Computed longitudinal speed of sound, elastic constant C11 and maximum zone-centre phonon frequency without LO shift for crystals of space group I-4m2

The table lists 14 crystals of space group I-4m2 with their longitudinal speed of sound, elastic constant C11 and maximum zone-centre phonon frequency without LO shift. All values come from PBEsol calculations run in Quantum ESPRESSO.

```
crystal     longitudinal speed of sound (km/s)  C11 (GPa)  max. phonon at Γ, no LO shift (cm⁻¹)
AlB2PN2                                 11.697      469.4                                   936
GaB2PN2                                  9.956      447.1                                   927
ScAl2N3                                  9.019      329.3                                   745
InB2PN2                                  8.261      361.3                                   864
Al3AsP2                                  7.025      149.1                                   437
Al5As3P2                                 6.464      142.1                                   445
Al2Ga2InP5                               6.249      150.4                                   447
Al2GaAs2P                                5.900      142.6                                   414
AlIn2AsP2                                5.045      122.7                                   397
Al3Sb2As                                 4.965      107.3                                   350
In5As2P3                                 4.452      108.5                                   317
Al2InSb2As                               4.405       98.5                                   332
Ga2InSb3                                 3.844       86.8                                   209
CdHg4Te5                                 2.852       65.5                                   147
```

- Put the maximum zone-centre phonon frequency without LO shift next to the longitudinal speed of sound. Where the maximum zone-centre phonon frequency without LO shift is higher, the longitudinal speed of sound is mostly higher as well.
- Compare Al2Ga2InP5 with Al3AsP2. The maximum zone-centre phonon frequency without LO shift is 447 cm⁻¹ for Al2Ga2InP5 and 437 cm⁻¹ for Al3AsP2. The longitudinal speed of sound is 6.249 km/s for Al2Ga2InP5 and 7.025 km/s for Al3AsP2. So here the trend breaks, since the longitudinal speed of sound of Al2Ga2InP5 is lower.
- AlB2PN2 has the highest longitudinal speed of sound here, 11.697 km/s. CdHg4Te5 has the lowest, 2.852 km/s.
- Group the crystals. The 4 that contain nitrogen have a mean longitudinal speed of sound of 9.733 km/s. The remaining ones have a mean of 5.120 km/s.